Calculated electron affinity, band gap and ionisation energy of sheets that contain sulfur

Each row of the table is one of 10 sheets that contain sulfur. The electron affinity, band gap and ionisation energy are given for each. The calculations used r2SCAN and were run in VASP. The crystal structures were relaxed beforehand, with LDA.

```
crystal,electron affinity (eV),band gap (eV),ionisation energy (eV)
Ge4Se3S,3.146,1.09,4.24
Ge2SeS,3.094,1.21,4.30
Ge4SeS3,3.068,1.32,4.39
Sb4Te3S3,4.321,0.76,5.08
Cd2SeS,4.286,0.84,5.13
MnSnP2Se4S2,3.923,1.25,5.17
Sb2S3,4.024,1.41,5.43
MnSnP2S6,4.016,1.48,5.49
TaVGeS6,5.380,0.27,5.65
TaVPbS6,5.620,0.61,6.23
```

Start with the extremes. TaVPbS6 has the largest electron affinity in the table, at 5.620 eV. Ge4SeS3 has the smallest, at 3.068 eV. There is a trend here. As the electron affinity goes up, the ionisation energy tends to go up too. Expect some exceptions. The trend does not hold for every pair. Compare Sb4Te3S3 with MnSnP2S6. The electron affinity of Sb4Te3S3 is 4.321 eV, that of MnSnP2S6 is 4.016 eV. But the ionisation energy of Sb4Te3S3 is lower, at 5.08 eV against 5.49 eV. Another exception is Ge4Se3S compared with Ge4SeS3. The electron affinity of Ge4Se3S is larger (3.146 eV vs. 3.068 eV). Its ionisation energy, however, is lower (4.24 eV vs. 4.39 eV).